Table of Fermi velocities for a set of crystals of four elements

For this screening we calculated the Fermi velocities of 11 crystals of four elements using optB88-vdW as implemented in SIESTA 5.4.2, and the results are collected in the table. The crystal structures were relaxed beforehand with PBE. One column, the mean atomic mass, is simply worked out from the formula rather than calculated.

```
crystal,structure,mean Fermi velocity (×10⁵ m/s),mean atomic mass (u)
HfMoCN,R3m,4.9,75.1
ZrMoCN,R3m,4.8,53.3
AlCoRuSn,P4mm,3.8,76.4
NbMoCN,R3m,5.1,53.7
AlCoRuGe,P4mm,3.7,64.9
AlInCoRu,P4mm,2.9,75.5
TiMoCN,R3m,5.1,42.5
LuAuPF,R3m,3.3,105.5
AlCdCoRu,P4mm,2.8,74.8
ZnCoPdPt,Pmm2,2.5,106.5
AlGaCoRu,P4mm,3.5,64.2
```

The Fermi velocity and the mean atomic mass pull in opposite directions. A higher Fermi velocity usually means a lower mean atomic mass. An exception to this trend shows up with HfMoCN and AlGaCoRu. Although HfMoCN has the higher Fermi velocity of the two (4.9 ×10⁵ m/s against 3.5 ×10⁵ m/s), its mean atomic mass is higher, at 75.1 u against 64.2 u. No steady group trend appears in TiMoCN 5.1 ×10⁵ m/s, ZrMoCN 4.8 ×10⁵ m/s, HfMoCN 4.9 ×10⁵ m/s. The Fermi velocity goes up at some steps and down at others. Splitting the table helps here: crystals that contain molybdenum (4 of them) average 5.0 ×10⁵ m/s in Fermi velocity, the remaining ones 3.2 ×10⁵ m/s. Keep in mind that these calculations say nothing about whether every crystal here can be made. Some are known only on paper.